# Calculated band gap, ionisation energy and electron affinity of sheets that contain germanium

This table holds 6 sheets that contain germanium. The band gap, ionisation energy and electron affinity shown for each were calculated with SCAN in GPAW 26.7.0. I took crystal structures that had already been relaxed with PBE.

| crystal | band gap (eV) | ionisation energy (eV) | electron affinity (eV) |
|---|---|---|---|
| GeTe | 0.9 | 4.39 | 3.5 |
| Ge4Te3S | 0.9 | 4.45 | 3.5 |
| Ge2TeS | 1.1 | 4.46 | 3.4 |
| Ge4TeS3 | 1.3 | 4.61 | 3.3 |
| GeS | 2.0 | 5.37 | 3.3 |
| GeSnI4 | 2.1 | 6.06 | 4.0 |

Crystals with a larger band gap mostly have a higher ionisation energy as well.